## Computed shear modulus, formation energy and volume per atom for a set of crystals that contain aluminium

Listed below are 10 crystals that contain aluminium with their shear modulus, formation energy and volume per atom. All values were computed with MACE-MPA-0 using MACE.

```
crystal,structure,shear modulus (GPa),formation energy (eV/atom),volume per atom (Å³)
Li2LaAl,Heusler,33,-0.184,21.03
CaAl8InCo2,Cmmm,38,-0.287,18.24
Li2LaAl3,P6/mmm,41,-0.306,19.42
AlGa2As2N,P3m1,33,-0.312,18.78
Al3Ga3As4N2,P3m1,27,-0.316,18.95
Al2GaIn3As6,P-4m2,26,-0.323,26.47
Al3CoNiCu,Amm2,55,-0.340,12.50
Al6AsP2N3,P3m1,44,-0.749,15.47
Al3Ni2Rh,C2/m,68,-0.785,12.65
MgAl4HgO8,F-43m,71,-2.674,10.57
```

Of the crystals listed, MgAl4HgO8 has the highest shear modulus (71 GPa) and Al2GaIn3As6 the lowest (26 GPa). The table shows a broad inverse relation between volume per atom and shear modulus: a larger volume per atom usually accompanies a lower shear modulus. Counter to this, Li2LaAl3 combines a larger volume per atom than AlGa2As2N (19.42 Å³ against 18.78 Å³) with a higher shear modulus (41 GPa against 33 GPa). For the 3 members that contain gallium, the mean shear modulus is 29 GPa. For all other members it is 50 GPa.